# A table of mean nearest-neighbour distance and surface energy for films with (001) faces

Here we have 14 films with (001) faces, and for each one the table lists the mean nearest-neighbour distance and surface energy, all calculated with PET-OMAD-S in UPET.

```
crystal       crystal structure    film  mean nearest-neighbour distance (Å)  surface energy (J/m²)
Pt(001)                     fcc  13.7 Å                                2.737                   2.06
Hf2Au(001)               I4/mmm  17.3 Å                                2.916                   2.55
LaAs(001)             rock salt   6.2 Å                                2.912                   0.45
MoPbO4(001)              I4_1/a  12.3 Å                                1.898                   0.26
RbCl(001)             rock salt   9.8 Å                                3.243                   0.11
PdPtTe4(001)             P2_1/c   9.9 Å                                2.686                   0.33
ZrSi2(001)                 Fddd   8.9 Å                                2.549                   1.71
KSbS2(001)                 C2/c   8.8 Å                                2.604                   0.19
Ru2Si(001)                 Pnma  11.1 Å                                2.415                   2.56
Pb3Se2S(001)               Immm  13.0 Å                                2.851                   0.36
Ag2Au3(001)                Immm  21.5 Å                                2.826                   1.19
Cu2AgSn(001)               Cmcm   6.6 Å                                2.662                   0.93
YSe(001)              rock salt  17.1 Å                                2.799                   0.48
NbC(001)              rock salt   6.7 Å                                2.164                   1.50
```

If we look down the mean nearest-neighbour distance column, RbCl(001) has the largest mean nearest-neighbour distance, 3.243 Å, while MoPbO4(001) has the smallest mean nearest-neighbour distance, 1.898 Å. There is no obvious connection in this table between the surface energy of a crystal and its mean nearest-neighbour distance.